### Results for point defects in crystals that contain silicon: distance to the site's neighbours and density of states near the Fermi level

We ran PBE calculations in VASP for 15 point defects in crystals that contain silicon, and the table shows the resulting distance to the site's neighbours and density of states near the Fermi level.

| crystal | crystal structure | defect | mean distance to neighbours (Å) | DOS within 0.4 eV of the Fermi level (states/eV per atom) |
|---|---|---|---|---|
| CaMnSi | P4/nmm | 25% Fe | 2.37 | 0.67 |
| IrRuSi4 | P4/mmm | Fe-doped, cell of 24 atoms | 2.32 | 0.54 |
| LaSi2 | I4_1/amd | Hf-doped, cell of 30 atoms | 3.12 | 0.53 |
| TiSi | Pnma | 6.25% Zn, +2.4% biaxial strain in the (100) plane | 2.65 | 0.48 |
| MoSi2C3 | P3m1 | 12.5% Sb | 2.10 | 0.38 |
| TiTaSi2C4 | P3m1 | 25% P | 1.90 | 0.36 |
| WSiC2 | P6_3mc | 25% Bi | 2.53 | 0.34 |
| HfTiSi4 | Amm2 | 25% Al | 2.70 | 0.31 |
| Zr3HfSi8 | C222 | 11.1% W | 2.93 | 0.30 |
| WSi3C4 | P3m1 | 16.7% Al | 2.00 | 0.29 |
| Pt4SiGe | C2/m | Sb-doped, cell of 24 atoms | 2.67 | 0.28 |
| WMoSi3Ge | P4mm | Al-doped, cell of 24 atoms | 2.68 | 0.19 |
| SiSn | R3m | 6.67% Ga | 2.61 | 0.19 |
| Si4GeC | Cm | B-doped, cell of 36 atoms | 2.06 | 0.08 |
| Si4GeC3 | P-43m | As-doped, cell of 32 atoms | 2.26 | 0.05 |

We see no clear connection between density of states near the Fermi level and distance to the site's neighbours across these crystals. Averaged over the 4 crystals that contain germanium, the density of states near the Fermi level is 0.15 states/eV per atom. For the remaining crystals it is 0.40 states/eV per atom.